Volume per atom and density of crystals that contain tantalum

Calculated volume per atom and density are given for 17 crystals that contain tantalum. The calculations were done with PBEsol in VASP. The mean atomic mass is not a result of the calculations. It follows from the formula.

| crystal | structure | volume per atom (Å³) | mean atomic mass (u) | density (g/cm³) |
|---|---|---|---|---|
| SrTaTe3 | P6_3/mmc | 30.08 | 130 | 7.19 |
| Ta2CoMo | Heusler | 15.18 | 129 | 14.13 |
| Ta4Si3Ge | Pmmm | 15.67 | 110 | 11.67 |
| TaSe4 | P4/mcc | 22.04 | 99 | 7.49 |
| TaW3N4 | Pmm2 | 10.23 | 99 | 16.00 |
| HfTaN2 | C2/m | 11.17 | 97 | 14.40 |
| ZrTa4WC6 | P3m1 | 11.09 | 89 | 13.36 |
| ScTaInC | P-3m1 | 16.51 | 88 | 8.87 |
| Zr3Ta3C4 | P3m1 | 14.12 | 86 | 10.17 |
| Ti2TaNiPd2Ge3 | Amm2 | 14.75 | 85 | 9.58 |
| Li2Ta2Te3O3 | R3 | 18.40 | 81 | 7.28 |
| Ta3Nb2N5 | Amm2 | 10.65 | 80 | 12.45 |
| Ta3Nb2C5 | R-3m | 10.98 | 79 | 11.93 |
| ZrTaPC | P4/mmm | 14.32 | 79 | 9.14 |
| Ta4Cr3WN8 | P-6m2 | 9.71 | 73 | 12.57 |
| Ta2Al8NiCu | P4/mmm | 18.42 | 58 | 5.26 |
| LiTa2CuO6 | R3 | 10.73 | 53 | 8.17 |

On the whole, the density is lower in crystals whose volume per atom is larger. The trend is not without exceptions. Against this tendency, the density of Ta2CoMo (14.13 g/cm³) is higher than that of LiTa2CuO6 (8.17 g/cm³), although Ta2CoMo has a larger volume per atom (15.18 Å³ against 10.73 Å³). For Ta2CoMo, more volume is taken up per atom than for LiTa2CuO6. Its atoms are heavier on average, with 129 u against 53 u. Because density is mean atomic mass divided by volume per atom, this higher mass makes Ta2CoMo the denser of the two. The volume per atom ranges from 9.71 Å³ for Ta4Cr3WN8 to 30.08 Å³ for SrTaTe3.